Calculated values: defect formation energy and density of states near the Fermi level of point defects in crystals that contain sulfur

For 11 point defects in crystals that contain sulfur I calculated defect formation energy and density of states near the Fermi level with PBEsol. The runs were done in Quantum ESPRESSO, and the results are in the table.

| crystal | crystal structure | defect | defect formation energy (eV) | DOS within 0.4 eV of the Fermi level (states/eV per atom) |
|---|---|---|---|---|
| Hf2S | P6_3/mmc | S vacancy, cell of 23 atoms | 1.028 | 0.481 |
| VWS4 | – | S vacancy (next to 2 V and 1 W), sheet, cell of 35 atoms | 2.220 | 0.395 |
| Ti6SeS5 | P-6m2 | S vacancy (site 1 of 3), cell of 35 atoms | 4.386 | 0.660 |
| Re3As2S3 | P-62m | S-on-Re antisite, cell of 24 atoms | 0.587 | 0.569 |
| TaS2 | – | S-on-Ta antisite, sheet, cell of 36 atoms | 0.939 | 0.493 |
| CaYPS | Pmmm | Y vacancy, −1.6% biaxial strain in the (100) plane, cell of 31 atoms | 7.244 | 0.224 |
| Al4FeHgS8 | F-43m | Al vacancy, cell of 27 atoms | 4.918 | 0.384 |
| YPbPS | P4/mmm | S interstitial, cell of 33 atoms | 0.971 | 0.084 |
| Mn2SO | R-3m | Mn vacancy, cell of 27 atoms | -0.912 | 0.536 |
| Nb2CS | P6_3/mmc | He interstitial, cell of 33 atoms | 3.170 | 0.437 |
| TiS | NiAs type | S interstitial, cell of 37 atoms | 3.630 | 0.592 |

Density of states near the Fermi level ranges from 0.084 states/eV per atom for the S interstitial in YPbPS to 0.660 states/eV per atom for the S vacancy in Ti6SeS5. I see no consistent connection between density of states near the Fermi level and defect formation energy in these data. Defect energies are for neutral defects, with atoms exchanged with the pure elements.